### Computed maximum shift of a host atom and defect formation energy of phosphorus vacancies in crystals that contain phosphorus

For 12 phosphorus vacancies in crystals that contain phosphorus, maximum shift of a host atom and defect formation energy were calculated with LDA in VASP and are tabulated below.

```
crystal     crystal structure                                                                              defect  max. shift of a host atom (Å)  defect formation energy (eV)
Al2In2As3P                R3m                                                         P vacancy, cell of 31 atoms                            0.9                          3.14
Ga3As2P                  P3m1                                           P vacancy (site 1 of 2), cell of 35 atoms                            0.8                          3.28
AlIn6P7                 I-4m2                                           P vacancy (site 3 of 4), cell of 27 atoms                            0.7                          3.00
Al4AsP3                  Amm2  P vacancy (site 2 of 2), −1.2% biaxial strain in the (001) plane, cell of 31 atoms                            0.4                          3.99
B2PN                      R3m                                                         P vacancy, cell of 27 atoms                            0.4                          2.42
Al3As2P                  P3m1                                           P vacancy (site 1 of 2), cell of 35 atoms                            0.4                          4.19
Al5AsP4                   R3m                                           P vacancy (site 1 of 4), cell of 29 atoms                            0.4                          4.21
GaInP2                   P3m1                                          P vacancy (next to 4 In), cell of 31 atoms                            0.3                          2.10
Ga2AsP                  P-4m2                                                         P vacancy, cell of 31 atoms                            0.2                          3.55
GaAlP2                  P-4m2                                          P vacancy (next to 4 Al), cell of 31 atoms                            0.2                          4.09
Mg4P2Se                P4/mmm                                                         P vacancy, cell of 27 atoms                            0.2                          0.31
GaP               zinc blende                                                         P vacancy, cell of 31 atoms                            0.2                          2.85
```

The defect formation energy appears unrelated to the maximum shift of a host atom within this set. Among these crystals, the P vacancy in Al5AsP4 shows the highest defect formation energy and the P vacancy in Mg4P2Se the lowest, with 4.21 eV and 0.31 eV. The 6 crystals that contain aluminium have a mean defect formation energy of 3.77 eV, against 2.42 eV for the rest.

Only neutral defects are considered, with atoms exchanged with the pure elements.